For 19 crystals that contain oxygen, we calculated the Young's modulus and Debye temperature. The calculations used rigid-ion Morse and were carried out in LAMMPS 22 Jul 2025. The mean atomic mass needs no simulation. Each formula determines it.

```json
[
  {"crystal": "Mg3ZnSi4O12", "structure": "C2", "Young's modulus (GPa)": 143.2, "mean atomic mass (u)": 22.1, "elastic Debye temperature (K)": 615.41},
  {"crystal": "Mg4ZnO5", "structure": "R-3m", "Young's modulus (GPa)": 257.8, "mean atomic mass (u)": 24.3, "elastic Debye temperature (K)": 768.42},
  {"crystal": "MgScZnAl3O8", "structure": "R3m", "Young's modulus (GPa)": 217.2, "mean atomic mass (u)": 24.5, "elastic Debye temperature (K)": 695.75},
  {"crystal": "ZnSiO3", "structure": "Amm2", "Young's modulus (GPa)": 143.6, "mean atomic mass (u)": 28.3, "elastic Debye temperature (K)": 551.33},
  {"crystal": "ScZnAlO4", "structure": "R3m", "Young's modulus (GPa)": 193.1, "mean atomic mass (u)": 28.8, "elastic Debye temperature (K)": 609.01},
  {"crystal": "Mg4Zn3O7", "structure": "R3m", "Young's modulus (GPa)": 264.6, "mean atomic mass (u)": 29.0, "elastic Debye temperature (K)": 711.24},
  {"crystal": "Sc2ZrO5", "structure": "Cmc2_1", "Young's modulus (GPa)": 197.5, "mean atomic mass (u)": 32.6, "elastic Debye temperature (K)": 606.55},
  {"crystal": "ZrSi2SnO8", "structure": "I-4m2", "Young's modulus (GPa)": 267.5, "mean atomic mass (u)": 32.8, "elastic Debye temperature (K)": 677.78},
  {"crystal": "GeO2", "structure": "rutile", "Young's modulus (GPa)": 412.4, "mean atomic mass (u)": 34.9, "elastic Debye temperature (K)": 809.18},
  {"crystal": "SiGe2SnO8", "structure": "P-1", "Young's modulus (GPa)": 366.6, "mean atomic mass (u)": 35.0, "elastic Debye temperature (K)": 761.90},
  {"crystal": "SnSiO4", "structure": "Cmmm", "Young's modulus (GPa)": 308.2, "mean atomic mass (u)": 35.1, "elastic Debye temperature (K)": 696.26},
  {"crystal": "SnSiO4", "structure": "P-3m1", "Young's modulus (GPa)": 73.2, "mean atomic mass (u)": 35.1, "elastic Debye temperature (K)": 381.30},
  {"crystal": "MgZn6O7", "structure": "Imm2", "Young's modulus (GPa)": 101.8, "mean atomic mass (u)": 37.8, "elastic Debye temperature (K)": 388.21},
  {"crystal": "Zn2NiO3", "structure": "Imm2", "Young's modulus (GPa)": 101.6, "mean atomic mass (u)": 39.6, "elastic Debye temperature (K)": 378.58},
  {"crystal": "BaSr2Ti2SnO9", "structure": "P3m1", "Young's modulus (GPa)": 230.5, "mean atomic mass (u)": 44.7, "elastic Debye temperature (K)": 560.73},
  {"crystal": "Sr6GeO8", "structure": "Fm-3m", "Young's modulus (GPa)": 114.2, "mean atomic mass (u)": 48.4, "elastic Debye temperature (K)": 398.97},
  {"crystal": "Sr4ZrO6", "structure": "R-3c", "Young's modulus (GPa)": 86.4, "mean atomic mass (u)": 48.9, "elastic Debye temperature (K)": 338.35},
  {"crystal": "BaGeO3", "structure": "cubic perovskite", "Young's modulus (GPa)": 245.5, "mean atomic mass (u)": 51.6, "elastic Debye temperature (K)": 530.55},
  {"crystal": "Ba3ZrSn2O9", "structure": "P-3m1", "Young's modulus (GPa)": 237.9, "mean atomic mass (u)": 59.0, "elastic Debye temperature (K)": 506.86}
]
```

Of all the crystals here, GeO2 has the highest Young's modulus, at 412.4 GPa. SnSiO4 (P-3m1) has the lowest, at 73.2 GPa. Crystals with a higher Young's modulus tend to have a higher Debye temperature as well. Compare Ba3ZrSn2O9 with Mg3ZnSi4O12. The Young's modulus is 237.9 GPa for Ba3ZrSn2O9 and 143.2 GPa for Mg3ZnSi4O12. The Debye temperature is 506.86 K for Ba3ZrSn2O9 and 615.41 K for Mg3ZnSi4O12. So Ba3ZrSn2O9 has the higher Young's modulus but the lower Debye temperature. The tendency also breaks down for BaGeO3 and ScZnAlO4. With 245.5 GPa, BaGeO3 has a higher Young's modulus than ScZnAlO4, which has 193.1 GPa. Even so, the Debye temperature of BaGeO3 is lower, at 530.55 K versus 609.01 K.